The mean nearest-neighbour distance, minimum direct gap and ionisation energy below are computed values. We got them with r2SCAN in the unnamed plane-wave code, for 10 films that contain strontium.

```
crystal            crystal structure                     film  mean nearest-neighbour distance (Å)  minimum direct gap (eV)  ionisation energy (eV)
SrCaSb(100)                   I4/mmm                    9.7 Å                               3.2442                      0.2                     2.6
SrCa4O5(010)                    C2/m                    6.8 Å                               2.2457                      2.6                     3.7
Ra4Ba6Sr5S15(100)                  –  11 Å, Ra at the surface                               3.0219                      2.1                     3.7
SrSnS2(010)                   P2_1/c                   17.5 Å                               2.6865                      2.0                     4.1
SrO2(100)                       Cmcm                   10.3 Å                               1.8196                      3.0                     4.3
Sr2TiO4(100)                  I4/mmm                    3.9 Å                               2.0481                      3.5                     4.3
SrS3(010)                       Aea2                    4.0 Å                               2.3133                      1.8                     4.9
SrAgBiSe3(010)                P2_1/m                    4.2 Å                               2.6969                      1.9                     5.3
SrZrTiPbO6(100)                  I-4                   11.4 Å                               2.0503                      2.9                     6.0
SrGeF6(110)                    Fm-3m                   11.9 Å                               1.8663                      5.8                     8.5
```

Put the mean nearest-neighbour distance next to the minimum direct gap. Mostly, when one goes up, the other goes down. But look at Ra4Ba6Sr5S15(100) and SrS3(010). Ra4Ba6Sr5S15(100) has the larger mean nearest-neighbour distance, 3.0219 Å against 2.3133 Å. Yet its minimum direct gap is larger: 2.1 eV against 1.8 eV. For the mean nearest-neighbour distance, the two ends are SrCaSb(100) at 3.2442 Å and SrO2(100) at 1.8196 Å.